Formation energy and mean nearest-neighbour distance across crystals that contain platinum

We calculate the formation energy and mean nearest-neighbour distance of 10 crystals that contain platinum with PBEsol, running VASP, and collect the results in this table. The calculations do not produce the mean atomic mass. We compute it from the formula.

| crystal | structure | mean atomic mass (u) | formation energy (eV/atom) | mean nearest-neighbour distance (Å) |
|---|---|---|---|---|
| YSc3Pt4Sb4 | P-43m | 124.26 | -1.193 | 2.74 |
| Al6PtRh4Ir | P4/mmm | 80.07 | -1.037 | 2.58 |
| V2CoPtSi4 | Pm | 58.53 | -0.485 | 2.38 |
| CoPtSiGe | P2_1 | 88.68 | -0.372 | 2.38 |
| FePt2Mo | Pmmm | 135.49 | -0.253 | 2.65 |
| CoNi2PtB2 | Fmm2 | 65.50 | -0.247 | 2.15 |
| MnPt | CsCl type | 125.01 | -0.205 | 2.66 |
| FePdPt2 | Pmmm | 138.11 | -0.149 | 2.68 |
| HgPtSi | half-Heusler | 141.25 | -0.010 | 2.65 |
| NiCu4Ag2Pt | P4/mmm | 90.46 | 0.043 | 2.55 |

CoNi2PtB2 shows the smallest mean nearest-neighbour distance (2.15 Å), while YSc3Pt4Sb4 shows the largest (2.74 Å). Crystals with a higher mean atomic mass mostly have a larger mean nearest-neighbour distance as well. The tendency does not hold for HgPtSi and YSc3Pt4Sb4. Although HgPtSi has a higher mean atomic mass (141.25 u, against 124.26 u for YSc3Pt4Sb4), its mean nearest-neighbour distance of 2.65 Å is smaller than the 2.74 Å of YSc3Pt4Sb4.